### Table of electron affinity, minimum direct gap, ionisation energy and surface energy for films with (001) faces

For 9 films with (001) faces I calculated the electron affinity, minimum direct gap, ionisation energy and surface energy with PBE, using Quantum ESPRESSO, and collected the results below.

| crystal | crystal structure | film | electron affinity (eV) | minimum direct gap (eV) | ionisation energy (eV) | surface energy (J/m²) |
|---|---|---|---|---|---|---|
| BiVO4(001) | I4_1/a | 8.8 Å | 5.267 | 2.036 | 7.255 | 0.4 |
| TiO2(001) | Pbcn | 9.9 Å | 4.433 | 2.579 | 6.985 | 0.9 |
| SiO2(001) | P4_12_12 | 10.7 Å | 4.398 | 3.729 | 8.105 | 1.9 |
| Bi2Se3(001) | Pnma | 22.9 Å | 4.394 | 0.999 | 5.392 | 0.2 |
| LuNbO4(001) | P2/c | 10.5 Å | 4.056 | 3.282 | 7.337 | 0.9 |
| TaAlO4(001) | P2/c | 9.9 Å | 3.747 | 3.005 | 6.752 | 1.4 |
| ScAlO3(001) | C2/m | 5.8 Å | 3.092 | 3.408 | 6.500 | 1.2 |
| ZrO2(001) | I4_1/amd | 10.8 Å | 2.776 | 3.269 | 5.930 | 1.1 |
| ZrTiO4(001) | P2_1 | 15.4 Å | 1.594 | 2.679 | 4.263 | 2.1 |

There is a rough trend. A larger electron affinity usually comes with a higher ionisation energy. This does not hold for BiVO4(001) and SiO2(001), though: the electron affinity of BiVO4(001) is larger (5.267 eV compared with 4.398 eV), yet its ionisation energy is lower than that of SiO2(001) (7.255 eV compared with 8.105 eV). The same thing happens with TiO2(001) and LuNbO4(001). With 4.433 eV, TiO2(001) has the larger electron affinity (against 4.056 eV for LuNbO4(001)), but its ionisation energy is lower: 6.985 eV against 7.337 eV. The electron affinity hardly differs between TiO2(001) (4.433 eV) and Bi2Se3(001) (4.394 eV), yet the ionisation energy does: 6.985 eV against 5.392 eV. Of all the crystals here, ZrTiO4(001) has the smallest electron affinity, 1.594 eV, and BiVO4(001) the largest, 5.267 eV.